Comparison of density of states near the Fermi level and Fermi velocity across crystals of space group R-3m

The values of density of states near the Fermi level and Fermi velocity shown here for 17 crystals of space group R-3m come from LAK calculations carried out in VASP. Structures were not relaxed in these runs but taken from a prior relaxation with PBE. The mean atomic mass depends only on the formula, so it is not an outcome of the calculations.

| crystal | DOS within 0.2 eV of the Fermi level (states/eV per atom) | mean atomic mass (u) | mean Fermi velocity (×10⁵ m/s) |
|---|---|---|---|
| TaAl | 0.54 | 103.97 | 5.2 |
| TiAl | 1.00 | 37.42 | 3.0 |
| ZrMoC2 | 0.30 | 52.80 | 5.3 |
| MnCuTe2 | 0.27 | 93.42 | 8.1 |
| Hf2CN | 0.21 | 95.75 | 9.5 |
| HgPtO2 | 0.83 | 106.92 | 3.6 |
| MnCuS2 | 0.29 | 45.65 | 6.0 |
| NbVC2 | 0.41 | 41.97 | 5.0 |
| CoPt | 0.71 | 127.01 | 4.7 |
| CuAuO2 | 0.48 | 73.13 | 3.3 |
| ZrMoN2 | 0.52 | 53.80 | 4.7 |
| TaWC2 | 0.35 | 97.20 | 7.9 |
| MnCuSe2 | 0.27 | 69.11 | 6.7 |
| NbAl | 0.62 | 59.94 | 5.0 |
| Ti2CN | 0.32 | 30.44 | 6.3 |
| TiWN2 | 0.50 | 64.93 | 6.1 |
| AgAu | 0.26 | 152.42 | 14.2 |

The density of states near the Fermi level ranges from 0.21 states/eV per atom for Hf2CN up to 1.00 states/eV per atom for TiAl. There is a general tendency here: where the Fermi velocity is higher, the density of states near the Fermi level is usually lower. This does not hold for NbAl and CuAuO2. The Fermi velocity of NbAl is higher (5.0 ×10⁵ m/s against 3.3 ×10⁵ m/s), but its density of states near the Fermi level of 0.62 states/eV per atom is higher than the 0.48 states/eV per atom of CuAuO2. Of the crystals in the table, 3 contain aluminium. Their mean density of states near the Fermi level is 0.72 states/eV per atom, while that of the others is 0.41 states/eV per atom.